For 10 crystals of space group P6_3/mmc we calculated the elastic constant C13, Poisson's ratio and shear modulus with PET-MAD-S 1.6, using UPET. The results are collected in the table below.

| crystal | C13 (GPa) | Poisson's ratio | shear modulus (GPa) |
|---|---|---|---|
| LuAl3C3 | 60 | 0.144 | 140 |
| MgReN2 | 42 | 0.220 | 149 |
| Ti2SiN | 137 | 0.244 | 104 |
| Hf2AsP | 108 | 0.256 | 81 |
| HfTiSi | 68 | 0.265 | 71 |
| NaPd2 | 51 | 0.316 | 36 |
| CuScO2 | 102 | 0.340 | 52 |
| Zr2SN2 | 90 | 0.341 | 57 |
| GaHgO2 | 49 | 0.369 | 38 |
| CuAgSi | 91 | 0.445 | 12 |

The table shows an inverse tendency between shear modulus and Poisson's ratio. A higher shear modulus mostly comes with a lower Poisson's ratio. When Zr2SN2 and NaPd2 are compared, the tendency is reversed: Zr2SN2 has the higher shear modulus, 57 GPa against 36 GPa, yet its Poisson's ratio is higher, 0.341 against 0.316. Splitting the table by whether the crystals contain nitrogen gives a mean shear modulus of 103 GPa for those 3 crystals and 61 GPa for the rest.